This table lists the formation energy and density of states near the Fermi level of 10 crystals of space group C2/m. The values were calculated with PBE in Quantum ESPRESSO. The mean atomic mass column was not calculated. It comes from the formula of each crystal.

```
crystal	formation energy (eV/atom)	mean atomic mass (u)	DOS within 0.2 eV of the Fermi level (states/eV per atom)
TaV4	0.0439	77	1.642
Ni5Pd	0.0400	67	1.695
NbMoAs4	-0.1679	81	0.571
FeMoB8	-0.1355	24	0.100
HfW2Si6	-0.3330	79	0.219
ZrHf3N4	-1.7413	85	0.318
Li3Mg2	-0.0376	14	0.442
In2Au3Bi	-0.0446	172	0.408
Co4Ir	0.0487	86	1.326
NbTe2	-0.4480	116	0.415
```

Most crystals with a higher density of states near the Fermi level also show a higher formation energy. This does not have to hold for every pair. Comparing NbTe2 and FeMoB8 shows an exception. The density of states near the Fermi level is higher for NbTe2 (0.415 states/eV per atom) than for FeMoB8 (0.100 states/eV per atom). The formation energy, however, is lower for NbTe2 (-0.4480 eV/atom) than for FeMoB8 (-0.1355 eV/atom). Of all crystals in the table, Ni5Pd has the highest density of states near the Fermi level, at 1.695 states/eV per atom. FeMoB8 has the lowest density of states near the Fermi level, at 0.100 states/eV per atom.